The table lists minimum direct gap and density for 12 crystals of space group Amm2, all calculated at the optB88-vdW level with CP2K.

```
crystal	minimum direct gap (eV)	density (g/cm³)
K2PdBr3Cl	0.91	3.431
Cs2PdBr3Cl	1.21	3.813
HgPI2N	1.25	5.013
La2I3Cl3	1.92	4.871
Ba2TiSnO6	2.15	6.266
KInBrCl	2.18	3.529
Bi4BrCl3O4	2.44	7.431
KNbO3	2.82	4.531
RbNbO3	3.04	5.390
AlB5N6	3.21	2.293
ZrHf3O8	4.48	9.431
NaLiMg2F6	6.83	2.967
```

The density ranges from 2.293 g/cm³ for AlB5N6 to 9.431 g/cm³ for ZrHf3O8. For these entries, minimum direct gap and density appear unrelated.